The minimum optical phonon frequency, basal-plane lattice thermal conductivity at 300 K and minimum direct gap in this table were calculated for 7 crystals that contain zinc with PBEsol. The calculations were run in the unnamed code.

| crystal | structure | min. optical phonon at Γ (cm⁻¹) | basal-plane lattice thermal conductivity at 300 K (W/(m K)) | minimum direct gap (eV) |
|---|---|---|---|---|
| CdZnS2 | I-42d | 63.47 | 11.9 | 1.430 |
| Zn3CdSe4 | P-4m2 | 43.81 | 8.2 | 0.943 |
| ZnCd2S3 | P3m1 | 37.96 | 8.7 | 1.152 |
| Zn5Se4S | R3m | 37.88 | 15.0 | 1.275 |
| ZnCd3S4 | P3m1 | 35.02 | 8.6 | 1.169 |
| Zn2CdTe3 | P3m1 | 21.71 | 5.2 | 0.819 |
| Zn3Hg3Se2S4 | P3m1 | 20.40 | 2.1 | 0.218 |

Crystals with a larger minimum direct gap mostly also have a higher basal-plane lattice thermal conductivity at 300 K. CdZnS2 goes against this trend. Its minimum direct gap is larger than that of Zn5Se4S, 1.430 eV against 1.275 eV. Yet its basal-plane lattice thermal conductivity at 300 K is lower, 11.9 W/(m K) against 15.0 W/(m K). CdZnS2 shows the largest minimum direct gap in the table (1.430 eV), while the smallest belongs to Zn3Hg3Se2S4 (0.218 eV).